This table gives calculated change in volume per atom, substitution energy and distance to the site's neighbours for 11 bromine-doped crystals. The method is PET-OMAD-S, and the calculations were done in UPET.

```
crystal,crystal structure,defect,change in volume (%),substitution energy (eV),mean distance to neighbours (Å)
Li2Cu2TeSe,P4mm,"Br-doped, cell of 24 atoms",0.32,-0.01,2.892
Cd4Te3S,Pmm2,"Br-doped, cell of 32 atoms",2.30,0.01,2.956
ZnHgS2,P6_3mc,"Br-doped, cell of 32 atoms",2.22,0.19,2.775
Ni3Se4,C2/m,"Br-doped, cell of 28 atoms",0.96,0.30,2.529
BaScCuSe3,Cmcm,"Br-doped, cell of 36 atoms",0.90,0.39,2.776
PdPtTe4,P-3m1,"Br-doped, cell of 24 atoms",0.09,0.41,2.741
PdSbSe,P2_13,"Br-doped, cell of 24 atoms",1.14,0.42,2.738
PtTeSe,Cm,"Br-doped, cell of 27 atoms",0.67,0.48,2.684
ZnS,zinc blende,"Br-doped, cell of 32 atoms",1.96,1.01,2.614
Cu4SeO,P-43m,"Br-doped, cell of 24 atoms",0.39,1.27,2.245
V5S4,I4/m,"Br-doped, cell of 27 atoms",1.29,2.23,2.539
```

- The substitution energy ranges from −0.01 eV for Br-doped Li2Cu2TeSe to 2.23 eV for Br-doped V5S4.
- Where the distance to the site's neighbours is larger, the substitution energy is mostly lower.
- Not every crystal fits. Br-doped PdSbSe has the larger distance to the site's neighbours (2.738 Å, against 2.529 Å for Br-doped Ni3Se4) but the higher substitution energy (0.42 eV, against 0.30 eV).
- With 2.529 Å and 2.539 Å, Br-doped Ni3Se4 and Br-doped V5S4 have almost equal distances to the site's neighbours. Their substitution energies, 0.30 eV and 2.23 eV, are clearly apart.
- Crystals that contain tellurium, 4 in all, average 0.22 eV in substitution energy, against 0.83 eV for the rest.

These energies are for neutral defects. The pure elements serve as the source and sink of atoms.